Volume per atom and formation energy across a set of crystals of space group P-3m1

These 21 crystals of space group P-3m1 are listed with their volume per atom and formation energy, which we calculated with SevenNet-l3i5 in SevenNet.

| crystal | volume per atom (Å³) | formation energy (eV/atom) |
|---|---|---|
| SrMg2F6 | 12.5 | -3.54 |
| La2SO2 | 20.0 | -3.20 |
| Ba3Zr2TiO9 | 14.6 | -3.18 |
| Ba3ZrTi2O9 | 13.8 | -3.13 |
| Al2SnPbO6 | 12.5 | -1.94 |
| Hf5TiN6 | 11.4 | -1.78 |
| HfNb2N3 | 11.2 | -1.22 |
| TiNb2N3 | 10.6 | -1.21 |
| ZnCu2SnO4 | 13.7 | -0.85 |
| Ti3NbAl2C2 | 14.2 | -0.73 |
| Al2Pd9Ge | 15.1 | -0.54 |
| MnCdSe2 | 22.3 | -0.43 |
| ZrAl4C4 | 12.0 | -0.32 |
| HfW2C3 | 11.1 | -0.27 |
| Co2NiPdSn4 | 18.1 | -0.18 |
| Mn2CdTe3 | 25.3 | -0.18 |
| Ti3Ni2 | 15.6 | -0.18 |
| RhRu5 | 14.0 | 0.01 |
| Zn2Fe3Au | 13.7 | 0.02 |
| Ru5Mo | 14.3 | 0.04 |
| Al2SnC2 | 13.5 | 0.38 |

Looking at formation energy, the range runs from -3.54 eV/atom for SrMg2F6 up to 0.38 eV/atom for Al2SnC2. Knowing the formation energy here tells you little about the volume per atom. For the 5 crystals that contain oxygen, the mean formation energy comes to -2.46 eV/atom. The others average -0.63 eV/atom.

One limit of these calculations is that they do not show whether the crystals can be made. Some of them are purely on paper.